Densities of states near the Fermi level for a set of crystals of three elements

For 19 crystals of three elements, the table gives the densities of states near the Fermi level as obtained from MS-PBEl calculations carried out with VASP. Before these calculations, the structures were relaxed with a different method, r2SCAN. The column with the mean atomic mass is taken from the formula of each crystal rather than computed.

| crystal | structure | DOS within 0.2 eV of the Fermi level (states/eV per atom) | mean atomic mass (u) |
|---|---|---|---|
| LaCoPb2 | Cmcm | 0.626 | 153.1 |
| Ta6AlNi | Pm-3 | 1.331 | 146.4 |
| AuSnSb | Pmn2_1 | 0.375 | 145.8 |
| PtSnSb | Pmn2_1 | 0.329 | 145.2 |
| Pd3Rh5W | Imm2 | 0.923 | 113.1 |
| Pd3Rh5Mo | Imm2 | 0.935 | 103.3 |
| LaCoGe2 | Cmcm | 0.538 | 85.8 |
| W3Mo2N5 | P-6m2 | 0.561 | 81.3 |
| LaCoSi2 | Cmcm | 0.559 | 63.5 |
| Mn6AlNi | Pm-3 | 0.698 | 51.9 |
| KCu4S3 | P4/mmm | 0.497 | 48.7 |
| CoNiSi2 | Pmn2_1 | 0.295 | 43.4 |
| TiNiSi2 | Pmn2_1 | 0.338 | 40.7 |
| TaSi3C4 | P3m1 | 0.301 | 39.2 |
| ZrTi3N4 | Pmmm | 0.385 | 36.4 |
| Ti2AlC | P6_3/mmc | 0.330 | 33.7 |
| Ti5Al2C3 | R-3m | 0.321 | 32.9 |
| MoSi3C4 | P3m1 | 0.161 | 28.5 |
| NbSi3C4 | P3m1 | 0.309 | 28.2 |

On the whole, the mean atomic mass is higher where the density of states near the Fermi level is higher. An exception is found in Mn6AlNi and AuSnSb, where the crystal with the higher density of states near the Fermi level, Mn6AlNi (0.698 states/eV per atom against 0.375 states/eV per atom), has the lower mean atomic mass, 51.9 u against 145.8 u. One more exception involves LaCoSi2 and PtSnSb. If we compare the two, the density of states near the Fermi level of LaCoSi2 is higher, 0.559 states/eV per atom against 0.329 states/eV per atom. Its mean atomic mass, however, is lower: 63.5 u for LaCoSi2 and 145.2 u for PtSnSb. Averaged over the 5 crystals that contain carbon, the density of states near the Fermi level is 0.284 states/eV per atom. For the remaining crystals the mean is 0.599 states/eV per atom.